**Crystals of space group I-4m2: calculated lattice parameter a, Fermi velocity and density**

We calculated the lattice parameter a, Fermi velocity and density of 11 crystals of space group I-4m2 with LDA as implemented in CP2K, and the table that follows reports the values obtained. The mean atomic mass in the table is not a result of the calculations but follows directly from the chemical formula.

| crystal | mean atomic mass (u) | a (Å) | mean Fermi velocity (×10⁵ m/s) | density (g/cm³) |
|---|---|---|---|---|
| GaSb | 95.74 | 5.404 | 12.3 | 7.06 |
| GeSn | 95.67 | 5.401 | 12.9 | 7.20 |
| InGe | 93.72 | 5.393 | 10.5 | 7.20 |
| InSi | 71.45 | 5.294 | 10.9 | 5.85 |
| MgTi2Ga | 47.44 | 3.887 | 2.1 | 4.86 |
| GePb | 139.91 | 5.522 | 12.4 | 9.75 |
| AlSb | 74.37 | 5.359 | 11.7 | 5.51 |
| InSb | 118.29 | 5.767 | 12.3 | 7.47 |
| SiSn | 73.40 | 5.243 | 12.7 | 5.93 |
| MgAl2Ga | 37.00 | 4.105 | 12.5 | 3.58 |
| SiGe | 50.36 | 4.902 | 13.3 | 5.12 |

- At the upper end of the Fermi velocity values stands SiGe with 13.3 ×10⁵ m/s, and at the lower end stands MgTi2Ga with 2.1 ×10⁵ m/s.
- In the present set, the Fermi velocity varies without any clear dependence on the density.
- Averaged over the 3 crystals that contain gallium, the Fermi velocity comes to 9.0 ×10⁵ m/s, compared with 12.1 ×10⁵ m/s for the others.